For 9 crystals of space group P4_2/mnm I ran PBE calculations in VASP to get the static permittivity, density, lattice parameter c and volume per atom. The values are in the table.

```
crystal,static relative permittivity,density (g/cm³),c (Å),volume per atom (Å³)
SiO2,11.5,4.133,2.69,8.046
MgF2,5.4,3.058,3.08,11.278
ZnF2,8.1,4.673,3.18,12.245
HfO2,28.3,9.181,3.22,12.691
ZrO2,41.1,5.212,3.27,13.085
MgO,5.7,2.634,3.29,12.705
CdF2,7.4,5.161,3.57,16.130
Li3AgO3,12.9,3.862,3.59,10.852
BeSe,7.6,4.007,3.68,18.230
```

The density and the static permittivity tend to rise together in this table, although a few rows break the pattern. Compare CdF2 and Li3AgO3. The density of CdF2 is higher (5.161 g/cm³ against 3.862 g/cm³), and still its static permittivity is lower (7.4 against 12.9). Taking only the 5 crystals that contain oxygen, I get a mean static permittivity of 19.9. The others give 7.1.